**Results for point defects in crystals that contain gallium: distance to the site's neighbours and change in volume per atom**

The table below lists the distance to the site's neighbours and change in volume per atom of 15 point defects in crystals that contain gallium, calculated with r2SCAN+D3(BJ) in VASP.

| crystal | crystal structure | defect | mean distance to neighbours (Å) | change in volume (%) |
|---|---|---|---|---|
| GaInTe2 | P3m1 | 16.7% Br | 2.968 | -3.10 |
| Ga3InTe2Se2 | P3m1 | P-doped, cell of 32 atoms | 2.374 | -1.64 |
| GaIn3Te4 | P3m1 | 8.33% Cd | 2.795 | -1.60 |
| GaInSe2 | P3m1 | Zn-doped, cell of 32 atoms | 2.502 | -1.23 |
| Ga3In5Se5S3 | Cm | 10% Cd | 2.589 | -0.92 |
| Ga2SeS | P-6m2 | 12.5% P | 2.311 | -0.53 |
| Ga4TeSe2S | P3m1 | As-doped, cell of 32 atoms | 2.423 | -0.43 |
| Ga3InTe4 | P3m1 | 16.7% Si | 2.567 | -0.19 |
| Ga3InSe3S | P3m1 | Si-doped, cell of 32 atoms | 2.312 | -0.02 |
| Ga3InS4 | P3m1 | As-doped, cell of 32 atoms | 2.383 | 0.10 |
| Ga2Tl2TeSe3 | R3m | 16.7% Sb | 2.607 | 0.28 |
| Ga2In2Te3S | P3m1 | Pb-doped, cell of 32 atoms | 2.962 | 0.78 |
| Ga8Te3Se5 | P3m1 | 20% Sb | 2.694 | 1.29 |
| GaS | P6_3/mmc | 25% Hg | 2.550 | 1.80 |
| Ga2AsN | P-4m2 | Se-doped, cell of 32 atoms | 2.573 | 4.59 |

No clear trend connects the change in volume per atom with the distance to the site's neighbours among these crystals.